### Sheets that contain selenium: mean nearest-neighbour distance, band gap, energy above the bulk and layer spacing

The table below lists the mean nearest-neighbour distance, band gap, energy above the bulk and layer spacing of 11 sheets that contain selenium, calculated with vdW-DF-C09 in SIESTA.

| crystal | form | mean nearest-neighbour distance (Å) | band gap (eV) | energy above the bulk (J/m²) | layer spacing (Å) |
|---|---|---|---|---|---|
| TaSeS | 2 layers | 2.51 | 0.00 | 0.55 | 6.049 |
| PtSe2 | 2 layers | 2.54 | 0.34 | 0.50 | 5.244 |
| MoSe2 | 2 layers | 2.55 | 1.17 | 0.47 | 6.491 |
| ZrHf2Se3S3 | 2 layers | 2.58 | 0.54 | 0.45 | 5.934 |
| Sn3Se2S4 | 2 layers | 2.63 | 0.82 | 0.35 | 5.848 |
| Mo2Te3Se | 2 layers | 2.65 | 0.87 | 0.48 | 6.896 |
| SnSeS | 2 layers | 2.65 | 0.70 | 0.41 | 5.849 |
| InSbSe3 | 2 layers | 2.78 | 0.00 | 0.44 | 9.332 |
| ScSbTe2Se | 3 layers | 2.89 | 0.00 | 0.76 | 9.960 |
| Sb2Te2Se | 2 layers | 2.98 | 0.39 | 0.50 | 9.903 |
| GeBi2Te3Se | 2 layers | 3.00 | 0.00 | 0.52 | 13.753 |

The upper end of the layer spacing range was 13.753 Å, for GeBi2Te3Se. The lower end was 5.244 Å, for PtSe2. In most cases, the crystals with the larger layer spacing also showed the larger mean nearest-neighbour distance. TaSeS and Sn3Se2S4 went against this trend. TaSeS had the larger layer spacing of the two (6.049 Å against 5.848 Å), yet its mean nearest-neighbour distance was smaller: 2.51 Å against 2.63 Å. Comparing MoSe2 with SnSeS gave one more exception. For MoSe2, the layer spacing was larger (6.491 Å as opposed to 5.849 Å), whereas the mean nearest-neighbour distance was smaller (2.55 Å as opposed to 2.65 Å). The 4 crystals that contain tellurium had a mean layer spacing of 10.128 Å, the others one of 6.392 Å.